Table of mean nearest-neighbour distance and density for crystals that contain boron

The table listed the mean nearest-neighbour distance and density of 8 crystals that contain boron, calculated with PBEsol in VASP 6.6.1.

| crystal | mean nearest-neighbour distance (Å) | density (g/cm³) |
|---|---|---|
| GaBAs2 (P3m1) | 2.2002 | 5.3 |
| GaB3Sb2As2 (P3m1) | 2.1775 | 5.7 |
| Ni4B3 (Pnma) | 1.9832 | 7.8 |
| AlGa2BP3N (Pm) | 1.9673 | 3.8 |
| NbVB4 (Immm) | 1.9526 | 6.1 |
| ZrBN2Cl (I-4m2) | 1.7909 | 4.1 |
| ScB3N4 (Amm2) | 1.5889 | 3.4 |
| Na4InBH8Cl2O8 (P-4m2) | 1.3795 | 2.5 |

The crystals with the larger mean nearest-neighbour distance generally also had the higher density. Not every crystal followed this tendency. GaBAs2, with a mean nearest-neighbour distance of 2.2002 Å, had a larger mean nearest-neighbour distance than Ni4B3 (1.9832 Å), yet its density of 5.3 g/cm³ was lower than the 7.8 g/cm³ of Ni4B3. The mean nearest-neighbour distance was almost equal for AlGa2BP3N (1.9673 Å) and NbVB4 (1.9526 Å), whereas the density was distinctly different (3.8 g/cm³ and 6.1 g/cm³).